This table collects the calculated band gap and lattice parameter c of 6 crystals of space group C222 that contain tin. CP2K 2026.2 serves for all calculations, which use PBEsol.

| crystal | band gap (eV) | c (Å) |
|---|---|---|
| SiGeSn2 | 0.0 | 7.7440 |
| ZrHfSn2S8 | 0.7 | 7.0595 |
| AuPdSn8 | 0.0 | 6.5964 |
| Ti2SnO6 | 3.4 | 6.4112 |
| Si2SnO6 | 3.3 | 5.8838 |
| Hf3SnO8 | 3.8 | 5.6116 |

The band gap and the lattice parameter c run in opposite directions: where the band gap is larger, the lattice parameter c is usually smaller. One exception is ZrHfSn2S8: its band gap is larger than that of AuPdSn8 (0.7 eV against 0.0 eV), yet its lattice parameter c is larger (7.0595 Å against 6.5964 Å).

Measured band gaps are usually larger than those that PBEsol gives.